### A computational survey of band gap, ionisation energy and electron affinity in sheets that contain arsenic

Here I report calculated band gap, ionisation energy and electron affinity for 10 sheets that contain arsenic. All values come from HSE06@PBE calculations carried out in GPAW. All structures were relaxed with r2SCAN+D3(BJ) prior to the calculations reported here.

| crystal | form | band gap (eV) | ionisation energy (eV) | electron affinity (eV) |
|---|---|---|---|---|
| GeAs | 2 layers | 1.49 | 5.1 | 3.6 |
| SbAsO4 | 2 layers | 4.80 | 7.3 | 2.5 |
| GeAsSe | 2 layers | 2.58 | 6.1 | 3.6 |
| As2Te3 | 2 layers | 0.89 | 4.9 | 4.0 |
| B2AsN | single layer | 2.15 | 5.7 | 3.5 |
| As2O3 | 3 layers | 4.84 | 6.7 | 1.8 |
| AsPO4 | 2 layers | 6.13 | 10.1 | 4.0 |
| As2S3 | 2 layers | 2.96 | 6.4 | 3.5 |
| AsPTe3 | 3 layers | 0.65 | 4.7 | 4.0 |
| As2Se3 | 2 layers | 1.18 | 5.4 | 4.2 |

A higher ionisation energy mostly goes along with a larger band gap in this set. An exception is found for SbAsO4 and As2O3: the ionisation energy of SbAsO4 is higher (7.3 eV against 6.7 eV), yet its band gap is smaller (4.80 eV against 4.84 eV). At the upper end of the band gap values lies AsPO4 with 6.13 eV. At the lower end lies AsPTe3 with 0.65 eV.